The table below lists the minimum direct gap and volume per atom of 15 crystals that contain iodine, all calculated with PBE+D3(BJ) in GPAW.

| crystal | minimum direct gap (eV) | volume per atom (Å³) |
|---|---|---|
| NbBiI8 (C2/m) | 0.4 | 38.8 |
| SrIF (P4/nmm) | 4.4 | 26.3 |
| SnI4 (P2/c) | 0.4 | 39.5 |
| BiTeI (P6_3mc) | 1.2 | 37.1 |
| Cd2I3Cl (R-3m) | 1.9 | 33.5 |
| ZnCd2I6 (P-3m1) | 2.0 | 34.2 |
| CuI (P4/nmm) | 1.5 | 25.4 |
| LuTlPI (R3m) | 2.3 | 29.9 |
| ZnHgI4 (P-4m2) | 1.6 | 37.9 |
| KI (rock salt) | 4.0 | 42.9 |
| Rb5PI2 (P4/mmm) | 0.7 | 55.1 |
| ZnAl2P2I2 (Fmm2) | 1.4 | 26.6 |
| Bi2PICl2 (Pmn2_1) | 1.1 | 30.7 |
| AsPI4N2 (Cm) | 1.3 | 34.1 |
| ZrTiI2N2 (Pmm2) | 0.4 | 22.1 |

In this table the minimum direct gap and the volume per atom show no clear relation to each other.